We calculated the elastic constant C33 and bulk modulus of 12 crystals of space group P-6m2 with PET-OMat-S, using UPET. The results are summarized in the table.

| crystal | C33 (GPa) | bulk modulus (GPa) |
|---|---|---|
| SiSn | 120.39 | 53 |
| ScTaSbP | 151.65 | 108 |
| Ti6GaSn | 200.26 | 114 |
| ScNbFe4 | 229.46 | 117 |
| GaFe6Sn | 234.32 | 115 |
| CoNi4Cu5 | 320.23 | 176 |
| ZrCo6NiGe5 | 376.69 | 171 |
| HfCo6Si3Ge3 | 464.51 | 185 |
| Mn3Pt2Re3 | 492.43 | 265 |
| Hf2W2CN3 | 569.14 | 288 |
| TaNb2C3 | 588.90 | 269 |
| Ta2NbCN2 | 723.41 | 312 |

The highest elastic constant C33 in the table belongs to Ta2NbCN2, at 723.41 GPa, and the lowest to SiSn, at 120.39 GPa. On the whole, the elastic constant C33 and the bulk modulus rise together: a higher elastic constant C33 mostly goes with a higher bulk modulus. The trend does not hold for GaFe6Sn and ScNbFe4. Although GaFe6Sn has a higher elastic constant C33 (234.32 GPa versus 229.46 GPa), its bulk modulus is lower, at 115 GPa compared with 117 GPa.